The volume per atom, formation energy, maximum zone-centre phonon frequency without LO shift and Young's modulus of crystals of space group Imm2

Below are the volume per atom, formation energy, maximum zone-centre phonon frequency without LO shift and Young's modulus of 21 crystals of space group Imm2. None of these numbers comes from experiment. They were all calculated in UPET at the PET-OMat-S level. These results say nothing about whether each crystal can be made. A few of them are known only on paper.

| crystal | volume per atom (Å³) | formation energy (eV/atom) | max. phonon at Γ, no LO shift (cm⁻¹) | Young's modulus (GPa) |
|---|---|---|---|---|
| InB2Sb2As | 21.42 | 0.264 | 569.1 | 117.33 |
| Si4GeSn5 | 28.23 | 0.122 | 358.8 | 82.52 |
| Ga2BSb2As | 23.75 | 0.099 | 521.2 | 87.42 |
| FeCoPd | 11.97 | 0.039 | 261.2 | 238.65 |
| CrFeTe2 | 20.97 | 0.024 | 209.7 | 71.32 |
| Ni2PdPt2 | 13.80 | −0.020 | 220.7 | 165.26 |
| CoNi2Pt2 | 12.96 | −0.039 | 248.2 | 219.24 |
| Au2GeTe3 | 31.36 | −0.067 | 186.6 | 33.47 |
| AlGaInSb3 | 32.18 | −0.121 | 306.2 | 58.51 |
| In3Sb2P | 32.85 | −0.129 | 285.2 | 56.76 |
| Hg5Te4Se | 35.67 | −0.164 | 146.2 | 36.26 |
| NaLiAu2Ge2 | 19.64 | −0.345 | 235.0 | 53.40 |
| Eu2MnCrSb4 | 26.31 | −0.445 | 192.2 | 59.64 |
| ZnCd2Hg2Se5 | 28.92 | −0.456 | 193.1 | 44.06 |
| Al5As4P | 22.98 | −0.507 | 413.4 | 102.68 |
| Ta2Nb2VC5 | 10.94 | −0.536 | 664.9 | 433.08 |
| Ce2Al2SiGe | 21.81 | −0.593 | 429.7 | 126.55 |
| Nb2GeS | 16.87 | −0.616 | 340.5 | 202.25 |
| Al2InAsN2 | 15.50 | −0.649 | 729.8 | 124.67 |
| HfWN2 | 11.10 | −0.860 | 550.9 | 427.84 |
| TaNbP2 | 16.05 | −0.954 | 382.7 | 282.13 |

Now compare volume per atom and Young's modulus. Crystals with a larger volume per atom mostly have a lower Young's modulus. This is a tendency, not a strict rule. The trend does not hold for every pair. Compare Si4GeSn5 with NaLiAu2Ge2. The volume per atom of Si4GeSn5 is 28.23 Å³, that of NaLiAu2Ge2 is 19.64 Å³. But the Young's modulus of Si4GeSn5 is higher, at 82.52 GPa against 53.40 GPa. A further case is Al5As4P versus CrFeTe2. Al5As4P has the larger volume per atom, 22.98 Å³ compared with 20.97 Å³. Even so, its Young's modulus is higher. It comes to 102.68 GPa, while CrFeTe2 has 71.32 GPa. Compare two groups. Group one: the 3 crystals that contain niobium, with a mean Young's modulus of 305.82 GPa. Group two: the rest, with 116.98 GPa.